**Net spin moment per atom and formation energy of crystals of space group P-6m2**

This table holds the calculated net spin moment per atom and formation energy of 8 crystals of space group P-6m2. The calculations were done in GPAW 26.7.0 at the PBEsol level. The mean atomic mass is taken from the formula of each crystal rather than from the calculations.

| crystal | mean atomic mass (u) | net moment per atom (μB) | formation energy (eV/atom) |
|---|---|---|---|
| MnZnSe2 | 69.6 | 1.24 | -0.286 |
| MnZnO2 | 38.1 | 1.23 | -1.224 |
| MnZnS2 | 46.1 | 1.23 | -0.463 |
| Mn3Fe3Ge2 | 59.7 | 1.22 | -0.100 |
| Fe3GePb2 | 109.1 | 1.00 | 0.175 |
| InCo3NiCu3 | 67.6 | 0.62 | 0.156 |
| Ni3Cu | 59.9 | 0.41 | 0.037 |
| MnAlIn2O6 | 40.8 | 0.37 | -1.965 |

The largest net spin moment per atom in the table belongs to MnZnSe2, with 1.24 μB, and the smallest to MnAlIn2O6, with 0.37 μB. For these crystals, the formation energy and the net spin moment per atom appear to be unrelated. The mean net spin moment per atom is 1.23 μB for the 3 crystals that contain zinc and 0.72 μB for all others.